Computed values of maximum zone-centre phonon frequency without LO shift and volume per atom for crystals of space group I4/mcm that contain sulfur

The table below contains 6 crystals of space group I4/mcm that contain sulfur, together with their maximum zone-centre phonon frequency without LO shift and volume per atom as calculated in VASP 6.6.1 with PBEsol. The mean atomic mass follows from the chemical formula alone and is not a result of the calculations.

| crystal | mean atomic mass (u) | max. phonon at Γ, no LO shift (cm⁻¹) | volume per atom (Å³) |
|---|---|---|---|
| GaTlS2 | 84.56 | 369.6 | 22.9 |
| SrS2 | 50.58 | 476.2 | 23.1 |
| InS | 73.44 | 331.3 | 24.2 |
| InTlS2 | 95.83 | 330.0 | 24.8 |
| TlS | 118.22 | 295.1 | 25.3 |
| CsInS2 | 77.96 | 324.8 | 29.3 |

The volume per atom broadly runs against the maximum zone-centre phonon frequency without LO shift: where the maximum zone-centre phonon frequency without LO shift is higher, the volume per atom is mostly smaller. One exception concerns SrS2 and GaTlS2. The maximum zone-centre phonon frequency without LO shift is higher for SrS2 (476.2 cm⁻¹) than for GaTlS2 (369.6 cm⁻¹), while the volume per atom of SrS2, at 23.1 Å³, is larger than that of GaTlS2, at 22.9 Å³.

The largest volume per atom in the table belongs to CsInS2, at 29.3 Å³, and the smallest to GaTlS2, at 22.9 Å³. The mean volume per atom is 26.1 Å³ for the 3 crystals that contain indium and 23.8 Å³ for the others.